The table below lists the band gap and electron affinity of 13 films with (110) faces, as calculated with r2SCAN in the unnamed plane-wave code.

<table>
<tr><th>crystal</th><th>crystal structure</th><th>film</th><th>band gap (eV)</th><th>electron affinity (eV)</th></tr>
<tr><td>ScN(110)</td><td>zinc blende</td><td>10.3 Å</td><td>1.89</td><td>1.8</td></tr>
<tr><td>Ba2Sn3O8(110)</td><td>C2/m</td><td>5.7 Å</td><td>2.55</td><td>2.5</td></tr>
<tr><td>MoO2(110)</td><td>fluorite</td><td>8.7 Å</td><td>0.80</td><td>3.4</td></tr>
<tr><td>MgHgTe2(110)</td><td>I-42d</td><td>6.8 Å</td><td>1.87</td><td>3.7</td></tr>
<tr><td>HC2N3(110)</td><td>Cmc2_1</td><td>3.9 Å</td><td>2.89</td><td>3.7</td></tr>
<tr><td>CuBSe2(110)</td><td>I-42d</td><td>9.3 Å</td><td>1.34</td><td>3.9</td></tr>
<tr><td>Mg5Zn2O7(110)</td><td>–</td><td>10 Å, Zn at the surface</td><td>1.74</td><td>4.2</td></tr>
<tr><td>MgSiP2(110)</td><td>I-42d</td><td>4.1 Å</td><td>1.68</td><td>4.2</td></tr>
<tr><td>CdSiBi2(110)</td><td>I-42d</td><td>9.2 Å</td><td>0.16</td><td>4.2</td></tr>
<tr><td>InAs(110)</td><td>zinc blende</td><td>13.1 Å</td><td>0.88</td><td>4.2</td></tr>
<tr><td>SnSeS(110)</td><td>Imma</td><td>13.3 Å</td><td>0.77</td><td>5.3</td></tr>
<tr><td>In2Ge2O7(110)</td><td>C2/m</td><td>5.2 Å</td><td>2.35</td><td>5.4</td></tr>
<tr><td>SnO2(110)</td><td>Pbcn</td><td>3.7 Å</td><td>2.28</td><td>5.7</td></tr>
</table>

Among all entries, the electron affinity is largest for SnO2(110), with 5.7 eV, and smallest for ScN(110), with 1.8 eV. A comparison of electron affinity and band gap across the table reveals no clear trend. SnSeS(110) and In2Ge2O7(110) have nearly the same electron affinity (5.3 eV and 5.4 eV) but clearly different values of band gap (0.77 eV and 2.35 eV).